# Calculated mean nearest-neighbour distance, formation energy and density for crystals that contain tin

With MACE-MPA-0 in MACE, the mean nearest-neighbour distance, formation energy and density were calculated for 16 crystals that contain tin. The results are listed in the table. Unlike the other columns, the mean atomic mass is taken from the formula. No calculation is needed for it.

| crystal | mean nearest-neighbour distance (Å) | formation energy (eV/atom) | density (g/cm³) | mean atomic mass (u) |
|---|---|---|---|---|
| GeSnN2 (Ima2) | 1.9814 | 0.08 | 6.4 | 55 |
| ZrHfSiSnS8 (Pmmm) | 2.4542 | −0.78 | 4.3 | 56 |
| SnPbSe2 (P4/mmm) | 3.0706 | −0.50 | 6.9 | 121 |
| Ca2HfSnO6 (Pmm2) | 2.0873 | −2.86 | 5.7 | 47 |
| Si2Ge3Sn7 (P3m1) | 2.6118 | 0.09 | 5.2 | 92 |
| VSn2 (P6_422) | 2.8962 | 0.20 | 8.0 | 96 |
| RhSn (P2_13) | 2.7277 | −0.48 | 10.6 | 111 |
| PtSnSe2S2 (Imm2) | 2.4811 | −0.37 | 6.1 | 89 |
| Mg4SiSn3N8 (P3m1) | 1.9560 | −0.47 | 4.6 | 37 |
| CsSnI3 (Cmcm) | 3.3681 | −1.10 | 4.4 | 126 |
| SrSnBi2O6 (R32) | 2.1503 | −1.65 | 6.8 | 72 |
| NbSn2BiO6 (P4/mmm) | 2.2496 | −1.48 | 6.8 | 64 |
| AuSn8Sb (C222) | 2.9498 | 0.01 | 7.6 | 127 |
| Na2MgSn (P6_3/mmc) | 3.1043 | −0.20 | 2.8 | 47 |
| Ti2NiSn (Ama2) | 2.6284 | −0.29 | 6.9 | 68 |
| ScAuSn (P6_3/mmc) | 2.8667 | −0.61 | 9.6 | 120 |

Crystals with a higher mean atomic mass mostly have a larger mean nearest-neighbour distance as well. This is a tendency, not a strict rule. Si2Ge3Sn7 is an exception. Its mean atomic mass is higher than that of Na2MgSn (92 u against 47 u). Yet its mean nearest-neighbour distance, 2.6118 Å, is smaller than that of Na2MgSn, 3.1043 Å. Of all entries, the mean nearest-neighbour distance of CsSnI3 is largest (3.3681 Å). That of Mg4SiSn3N8 is smallest (1.9560 Å).